This update covers 7 crystals of two elements, with the formation energy, maximum atomic spin moment and volume per atom of each calculated with PBEsol in Quantum ESPRESSO.

```
crystal   structure  formation energy (eV/atom)  max. spin moment of an atom (μB)  volume per atom (Å³)
Co3Ag         P-6m2                       0.268                             1.738                12.101
CoCu      NiAs type                       0.158                             1.617                10.844
Ni3Pt    Cu3Au type                      −0.064                             0.752                11.672
FeNi3    Cu3Au type                      −0.089                             2.862                10.607
VSe       rock salt                      −0.296                             2.307                17.526
TiAs       P6_3/mmc                      −0.892                             0.206                16.818
MnO2           Pnma                      −1.737                             2.460                 9.859
```

We see no clear relation between the maximum atomic spin moment and the formation energy in this table. At the top end of the formation energy column is Co3Ag (0.268 eV/atom), and at the bottom end is MnO2 (−1.737 eV/atom).